**Calculated net spin moment per atom outside the frozen 4f shells and volume per atom of crystals of space group Immm that contain iron**

Calculations with PBE, run in VASP, provide the net spin moment per atom outside the frozen 4f shells and volume per atom of the 8 crystals of space group Immm that contain iron below. The mean atomic mass does not come from the calculations. It follows from the formula.

| crystal | mean atomic mass (u) | net moment per atom, without frozen 4f (μB) | volume per atom (Å³) |
|---|---|---|---|
| TbFe10Si2 | 59.5 | 1.55 | 12.62 |
| HoV2Fe10 | 63.5 | 1.28 | 12.82 |
| DyGa6Fe6 | 70.5 | 0.84 | 14.23 |
| Nd3Fe3Si8 | 58.9 | 0.00 | 16.41 |
| PrTmFe2Si4 | 66.7 | 0.00 | 16.95 |
| ErIn6Fe6 | 91.6 | 0.98 | 17.39 |
| Ho3Fe6Sn5 | 101.7 | 0.00 | 19.19 |
| TmFeSn2 | 115.5 | 0.00 | 21.94 |

Crystals with a larger volume per atom tend to have a smaller net spin moment per atom outside the frozen 4f shells, though not in every case. Against the trend, the net spin moment per atom outside the frozen 4f shells of ErIn6Fe6 is larger than that of Nd3Fe3Si8, 0.98 μB against 0.00 μB, although its volume per atom is larger, 17.39 Å³ against 16.41 Å³.